### Calculated densities of states near the Fermi level of crystals of space group P4/mmm that contain platinum

Calculations with PBEsol in CP2K 2026.2 yield the densities of states near the Fermi level of 9 crystals of space group P4/mmm that contain platinum, which the table collects. Before these calculations, the structures were relaxed with r2SCAN. The mean atomic mass requires no calculation of the crystal. It follows from the formula alone.

| crystal | mean atomic mass (u) | DOS within 0.2 eV of the Fermi level (states/eV per atom) |
|---|---|---|
| InAgPt6 | 174 | 0.920 |
| MnFe2CoPt2 | 103 | 0.522 |
| Al3PtRu2 | 80 | 0.484 |
| TiAl2Pt | 74 | 0.370 |
| Al4CoPtRu2 | 71 | 0.432 |
| Al3Pt | 69 | 0.326 |
| Al5Ni2PtRu2 | 65 | 0.457 |
| Al4CuPt | 61 | 0.356 |
| Al4Ni3Pt | 60 | 0.416 |

The density of states near the Fermi level ranges from 0.326 states/eV per atom for Al3Pt to 0.920 states/eV per atom for InAgPt6. As a tendency, the mean atomic mass is higher in those crystals whose density of states near the Fermi level is higher. Al5Ni2PtRu2 and TiAl2Pt go against this tendency: Al5Ni2PtRu2 has the higher density of states near the Fermi level of the two (0.457 states/eV per atom against 0.370 states/eV per atom), yet its mean atomic mass, 65 u, is lower than that of TiAl2Pt, 74 u. The comparison of Al4Ni3Pt with Al3Pt gives one more exception. The density of states near the Fermi level is higher for Al4Ni3Pt (0.416 states/eV per atom) than for Al3Pt (0.326 states/eV per atom), whereas Al4Ni3Pt's mean atomic mass of 60 u is lower than the 69 u found for Al3Pt. Not all of the crystals considered here are known to be obtainable, since calculations of this kind cannot decide the question, and some exist only on paper.